## Computed minimum optical phonon frequency and formation energy across crystals that contain scandium

The calculations used PET-MAD-S 1.6 in UPET and cover 16 crystals that contain scandium. For each, the table gives the minimum optical phonon frequency and formation energy.

\begin{tabular}{lrrr}
\hline
crystal & structure & min. optical phonon at Γ (cm⁻¹) & formation energy (eV/atom) \\
\hline
ScTiN2 & Pmmn & 213.97 & -2.1153 \\
Na3ScI4F2 & I4/mmm & -71.94 & -2.0949 \\
Sc3GaN4 & P4/mmm & 10.39 & -1.6856 \\
YScAl2N4 & Pm & 136.97 & -1.5670 \\
Y2ScInN4 & C2/m & 114.03 & -1.5291 \\
Sc2B3N5 & C2 & 140.78 & -1.3552 \\
Sc2Al3InN6 & Amm2 & 37.89 & -1.3162 \\
Sc2Al2BN5 & R3m & -191.05 & -1.2819 \\
ScAlGaN3 & Imm2 & 152.91 & -1.2440 \\
Sc4Te2Se & R-3m & 64.42 & -1.1980 \\
ScAl2InN4 & P2/m & 175.60 & -1.1821 \\
YScGa2N4 & R-3m & -118.99 & -1.0679 \\
YScIn2N4 & P3m1 & 78.79 & -0.9838 \\
ScAs2S4I & P4/mmm & -42.63 & -0.6049 \\
ScGa2Au & Heusler & 95.96 & -0.3488 \\
ScAuPb2 & Heusler & 35.43 & -0.0355 \\
\hline
\end{tabular}

We find no clear link between the formation energy and the minimum optical phonon frequency in this set. With formation energy values of -2.1153 eV/atom and -2.0949 eV/atom, ScTiN2 and Na3ScI4F2 are close in formation energy. Their minimum optical phonon frequency values, 213.97 cm⁻¹ and -71.94 cm⁻¹, are clearly apart. ScTiN2 shows the highest minimum optical phonon frequency, 213.97 cm⁻¹. At the other end, Sc2Al2BN5 has the lowest minimum optical phonon frequency, -191.05 cm⁻¹. In the table, imaginary phonon frequencies are listed as negative values. Their presence means that the structure is unstable in the given arrangement.